# Crystals that contain oxygen: mean nearest-neighbour distance and formation energy

The table lists the calculated mean nearest-neighbour distance and formation energy of 12 crystals that contain oxygen, obtained with MACE-MPA-0+D3(BJ) in MACE 0.3.16. Some of these crystals exist only on paper, and calculations of this kind cannot show whether all of them can be made.

```
crystal            mean nearest-neighbour distance (Å)  formation energy (eV/atom)
LaSc3O6 (Imm2)                                   2.090                       -3.68
LuTaO4 (Imm2)                                    1.997                       -3.40
BaCaTi2O6 (I-42m)                                2.105                       -3.31
TaAlO4 (Cmmm)                                    1.941                       -3.10
LaSc2RuO6 (R3)                                   2.073                       -2.90
SrCaTiSnO6 (Pmmm)                                2.126                       -2.87
LiNbO3 (C2/c)                                    1.939                       -2.62
ZrTiPb2O6 (I4mm)                                 2.064                       -2.57
Ba2In2O5 (Ima2)                                  2.230                       -2.27
HfPbBi2O6 (R3)                                   2.189                       -2.04
GeSnO4 (Cmmm)                                    1.939                       -1.87
GeSnO4 (P312)                                    1.796                       -1.61
```

Here formation energy gives no clear indication of mean nearest-neighbour distance.